This table holds calculated effective hole mass and formation energy for 11 crystals of space group Pnma. The method was PBEsol, run in GPAW.

```
crystal   hole mass (mₑ)  formation energy (eV/atom)
CsCaI3               0.8                     −1.8274
BaZrS3               0.4                     −1.9045
LuYO3                1.0                     −3.5596
ScTa3O9              1.6                     −2.9876
SrSi2                0.3                     −0.3549
Cs3LiGe4             0.8                     −0.2811
RbBaI3               0.9                     −1.8867
RbCaI3               0.7                     −1.7917
BaF2                 2.2                     −3.8369
TlPbCl3              0.8                     −1.1138
BaSO3                3.3                     −2.2506
```

Where the formation energy is higher, the effective hole mass is mostly smaller. Check Cs3LiGe4 and BaZrS3 for yourself. Cs3LiGe4 has the higher formation energy (−0.2811 eV/atom, against −1.9045 eV/atom for BaZrS3), yet its effective hole mass (0.8 mₑ) is larger than that of BaZrS3 (0.4 mₑ). The formation energy ranges from −3.8369 eV/atom for BaF2 to −0.2811 eV/atom for Cs3LiGe4. Of the crystals listed, 3 contain oxygen. Their formation energy averages −2.9326 eV/atom, against −1.6246 eV/atom for the others.